The table below lists density of states near the Fermi level, work function and mean nearest-neighbour distance for 14 films with (0001) faces, calculated with LDA in SIESTA 5.4.2.

```json
[
  {"crystal": "Mg(0001)", "crystal structure": "R-3m", "film": "13.1 Å", "DOS within 0.2 eV of the Fermi level (states/eV per atom)": 0.4, "work function (eV)": 3.395, "mean nearest-neighbour distance (Å)": 3.1239},
  {"crystal": "Tl(0001)", "crystal structure": "–", "film": "14 Å, Tl at the surface", "DOS within 0.2 eV of the Fermi level (states/eV per atom)": 0.4, "work function (eV)": 3.687, "mean nearest-neighbour distance (Å)": 3.2730},
  {"crystal": "In2Tl3(0001)", "crystal structure": "–", "film": "14 Å, In at the surface", "DOS within 0.2 eV of the Fermi level (states/eV per atom)": 0.4, "work function (eV)": 3.903, "mean nearest-neighbour distance (Å)": 3.2369},
  {"crystal": "Tl3Cd2(0001)", "crystal structure": "–", "film": "14 Å, Cd at the surface", "DOS within 0.2 eV of the Fermi level (states/eV per atom)": 0.5, "work function (eV)": 3.938, "mean nearest-neighbour distance (Å)": 3.1724},
  {"crystal": "Al2Tl3(0001)", "crystal structure": "–", "film": "14 Å, Al at the surface", "DOS within 0.2 eV of the Fermi level (states/eV per atom)": 0.4, "work function (eV)": 4.102, "mean nearest-neighbour distance (Å)": 3.0806},
  {"crystal": "Tc(0001)", "crystal structure": "–", "film": "9 Å, Tc at the surface", "DOS within 0.2 eV of the Fermi level (states/eV per atom)": 0.8, "work function (eV)": 4.628, "mean nearest-neighbour distance (Å)": 2.5624},
  {"crystal": "Ni3Sn(0001)", "crystal structure": "P6_3/mmc", "film": "4.2 Å", "DOS within 0.2 eV of the Fermi level (states/eV per atom)": 1.4, "work function (eV)": 4.783, "mean nearest-neighbour distance (Å)": 2.4367},
  {"crystal": "CoNi2(0001)", "crystal structure": "CdI2 type", "film": "12.0 Å", "DOS within 0.2 eV of the Fermi level (states/eV per atom)": 1.3, "work function (eV)": 4.986, "mean nearest-neighbour distance (Å)": 2.3919},
  {"crystal": "ReTc(0001)", "crystal structure": "–", "film": "9 Å, Re at the surface", "DOS within 0.2 eV of the Fermi level (states/eV per atom)": 0.8, "work function (eV)": 5.005, "mean nearest-neighbour distance (Å)": 2.5875},
  {"crystal": "TcW(0001)", "crystal structure": "–", "film": "9 Å, W at the surface", "DOS within 0.2 eV of the Fermi level (states/eV per atom)": 1.3, "work function (eV)": 5.067, "mean nearest-neighbour distance (Å)": 2.6855},
  {"crystal": "Co3Cu2(0001)", "crystal structure": "–", "film": "10 Å, Cu at the surface", "DOS within 0.2 eV of the Fermi level (states/eV per atom)": 0.9, "work function (eV)": 5.182, "mean nearest-neighbour distance (Å)": 2.4145},
  {"crystal": "Cu(0001)", "crystal structure": "hcp", "film": "16.6 Å", "DOS within 0.2 eV of the Fermi level (states/eV per atom)": 0.3, "work function (eV)": 5.206, "mean nearest-neighbour distance (Å)": 2.4787},
  {"crystal": "Ni3S2(0001)", "crystal structure": "R32", "film": "9.3 Å", "DOS within 0.2 eV of the Fermi level (states/eV per atom)": 0.8, "work function (eV)": 5.444, "mean nearest-neighbour distance (Å)": 2.1787},
  {"crystal": "Rh(0001)", "crystal structure": "hcp", "film": "6.5 Å", "DOS within 0.2 eV of the Fermi level (states/eV per atom)": 2.0, "work function (eV)": 5.548, "mean nearest-neighbour distance (Å)": 2.6275}
]
```

Of all entries, Tl(0001) shows the largest mean nearest-neighbour distance and Ni3S2(0001) the smallest: 3.2730 Å against 2.1787 Å. In most pairs of crystals, the one with the larger work function has the smaller mean nearest-neighbour distance. An exception: Rh(0001) has a work function of 5.548 eV against 4.986 eV for CoNi2(0001), so the larger value, but a mean nearest-neighbour distance of 2.6275 Å against 2.3919 Å, which is larger.